## A table of crystals that contain silver and their volume per atom, shear modulus, density and formation energy

This table collects 15 crystals that contain silver together with their volume per atom, shear modulus, density and formation energy. The values come from calculations with SevenNet-0, run in SevenNet.

```
crystal             structure  volume per atom (Å³)  shear modulus (GPa)  density (g/cm³)  formation energy (eV/atom)
AlAgO2                   R-3m                 11.41                   51             6.07                       -1.98
CoCu6Ag                P4/mmm                 12.55                   35             9.06                        0.12
CoNiCu4Ag2             P4/nmm                 13.26                   27             9.20                        0.21
Sc2AgGeN4               P-6m2                 13.41                   36             5.05                       -0.61
Al4AgRhRu2               R-3m                 14.05                   42             7.69                       -0.64
AlCoAg                   P3m1                 14.13                   25             7.59                       -0.01
AgSbF4                   R-3m                 15.66                   18             5.40                       -1.81
InCuAgIr                 Pmmm                 16.24                   29            12.23                        0.08
NaAgF3       cubic perovskite                 16.41                    9             3.80                       -1.66
YTlAgAuO4                P3m1                 17.16                   19             8.01                       -1.39
CuAg6Pd5Sn4              Fmm2                 17.57                   16            10.14                       -0.23
Ag2CS3                 Cmc2_1                 20.69                    7             4.33                        0.12
ZnAg2SiS4               I-42m                 21.35                   14             4.25                       -0.47
In8NiAg3                 P422                 22.30                    3             8.07                       -0.05
Ag2Au2TeSe               Amm2                 25.15                    6             8.98                       -0.02
```

The shear modulus runs from 3 GPa for In8NiAg3 up to 51 GPa for AlAgO2. As a general tendency, the shear modulus is lower where the volume per atom is larger. Here is one case that does not fit: the volume per atom is 14.05 Å³ for Al4AgRhRu2 and 12.55 Å³ for CoCu6Ag, while the shear modulus is 42 GPa for Al4AgRhRu2 and 35 GPa for CoCu6Ag, so Al4AgRhRu2 has the higher shear modulus of the two. Likewise, InCuAgIr has a larger volume per atom than AlCoAg (16.24 Å³ and 14.13 Å³), and still its shear modulus (29 GPa) is higher than that of AlCoAg (25 GPa). InCuAgIr and NaAgF3 are close in volume per atom, 16.24 Å³ against 16.41 Å³, yet they differ clearly in shear modulus, 29 GPa against 9 GPa.